Table of density of states near the Fermi level, net spin moment per atom and lattice parameter a, calculated with PBEsol in VASP 6.6.1, covering 6 crystals of space group Pnnm. Unlike the other columns, the mean atomic mass follows from the formula alone.

```
crystal  DOS within 0.2 eV of the Fermi level (states/eV per atom)  net moment per atom (μB)  a (Å)  mean atomic mass (u)
CrGeTe2                                                        0.3                     1.001  6.695                    95
CrSb2                                                          0.6                     0.667  6.032                    99
FeHSe2                                                         0.5                     0.207  5.201                    54
VS2                                                            0.5                     0.289  5.073                    38
CoS2                                                           0.5                     0.303  4.440                    41
MnO2                                                           0.2                     0.000  4.336                    29
```

There is a general tendency here for a larger net spin moment per atom to go with a larger lattice parameter a. Compare CoS2 with FeHSe2: CoS2 has the larger net spin moment per atom (0.303 μB against 0.207 μB) but the smaller lattice parameter a (4.440 Å against 5.201 Å). The largest net spin moment per atom in the table is that of CrGeTe2 (1.001 μB), the smallest that of MnO2 (0.000 μB).